## Crystals that contain manganese: maximum atomic spin moments

The table below covers 7 crystals that contain manganese. The maximum atomic spin moments in it were calculated with PBE, using GPAW. Before these calculations, the crystal structures had already been relaxed with LDA. The mean atomic mass is set by the formula alone, and the calculations don't enter into it.

```
crystal                mean atomic mass (u)  max. spin moment of an atom (μB)
MnHg (CsCl type)                      127.8                              3.44
MnTe2 (Pa-3)                          103.4                              1.23
MgMn2Se4 (spinel)                      64.3                              2.17
Mn2FeAuO4 (Pmmm)                       53.3                              4.10
MnZn6Be6FeCo2 (I-42m)                  42.2                              1.98
MnZn3Be3Co (P-4m2)                     42.1                              1.96
Sr2TiMnO6 (P4/mmm)                     37.4                              2.55
```

Maximum atomic spin moment and mean atomic mass don't seem to be connected in any clear way for these crystals. For maximum atomic spin moment, the two ends are Mn2FeAuO4 at 4.10 μB and MnTe2 at 1.23 μB.